# Crystals that contain tellurium: calculated shear modulus and density

Here are the shear modulus and density I calculated for 6 crystals that contain tellurium, using r2SCAN+D3(BJ) as implemented in the unnamed code.

<table>
<tr><th>crystal</th><th>structure</th><th>shear modulus (GPa)</th><th>density (g/cm³)</th></tr>
<tr><td>TeH4CN2</td><td>P2_1/c</td><td>4.70</td><td>2.5</td></tr>
<tr><td>Cd3TeS2</td><td>I-4m2</td><td>14.97</td><td>5.2</td></tr>
<tr><td>Bi2Te3</td><td>R3m</td><td>15.61</td><td>7.5</td></tr>
<tr><td>Zn2Cd4TeS5</td><td>P3m1</td><td>19.56</td><td>4.9</td></tr>
<tr><td>As2Te3</td><td>R-3m</td><td>23.41</td><td>6.3</td></tr>
<tr><td>W2TeS3</td><td>Pmn2_1</td><td>39.84</td><td>8.2</td></tr>
</table>

- Of all the crystals in the table, W2TeS3 has the highest density, at 8.2 g/cm³, while TeH4CN2 has the lowest, at 2.5 g/cm³.
- The shear modulus and the density broadly go together here, so that a higher shear modulus usually comes with a higher density.
- Zn2Cd4TeS5 and Cd3TeS2 go against the trend. With a shear modulus of 19.56 GPa, Zn2Cd4TeS5 lies above Cd3TeS2 at 14.97 GPa, while its density is lower, at 4.9 g/cm³ against 5.2 g/cm³.